Unnamed-code calculations with PBEsol give the maximum shift of a host atom and defect formation energy listed here for 13 point defects in crystals that contain arsenic.

| crystal | crystal structure | defect | max. shift of a host atom (Å) | defect formation energy (eV) |
|---|---|---|---|---|
| Al5GaAs3P3 | P3m1 | As-on-P antisite (site 3 of 3), cell of 48 atoms | 0.064 | 0.274 |
| CdGeAs2 | I-42d | As-on-Ge antisite, cell of 32 atoms | 0.059 | 0.979 |
| LuInAsCl | – | As-on-In antisite, sheet, cell of 36 atoms | 0.285 | 1.260 |
| In2AsP | R3m | As-on-In antisite (next to 4 As), cell of 32 atoms | 0.025 | 1.565 |
| Ga4BSb2As3 | R3m | B-on-Ga antisite (site 1 of 4), cell of 40 atoms | 0.265 | 1.708 |
| NbMo3As4 | Pm | As-on-Mo antisite (site 2 of 3), −1% biaxial strain in the (001) plane, cell of 32 atoms | 0.191 | 2.070 |
| Ga2AsP | P-4m2 | As-on-Ga antisite, cell of 32 atoms | 0.194 | 2.241 |
| GaInAsP | Pmm2 | As vacancy, cell of 31 atoms | 0.541 | 2.483 |
| Ca3Ag3SbAs2 | P-62m | Ag-on-As antisite, cell of 27 atoms | 0.053 | 2.693 |
| Ga3InAs4 | P-43m | As interstitial, cell of 33 atoms | 1.331 | 2.818 |
| Al4SbAs3 | P-42m | Al-on-As antisite (site 2 of 2), +1.5% biaxial strain in the (001) plane, cell of 64 atoms | 0.191 | 3.170 |
| Al5GaAs2P4 | P3m1 | P vacancy (site 4 of 4), cell of 35 atoms | 0.509 | 4.000 |
| TbCuAs2 | P4/nmm | Tb vacancy, cell of 31 atoms | 0.046 | 4.713 |

The defect formation energy is highest for the Tb vacancy in TbCuAs2, at 4.713 eV, and lowest for the As-on-P antisite in Al5GaAs3P3, at 0.274 eV. No clear trend links the defect formation energy to the maximum shift of a host atom in these crystals.

All defects are neutral, and their energies are for atoms exchanged with the pure elements.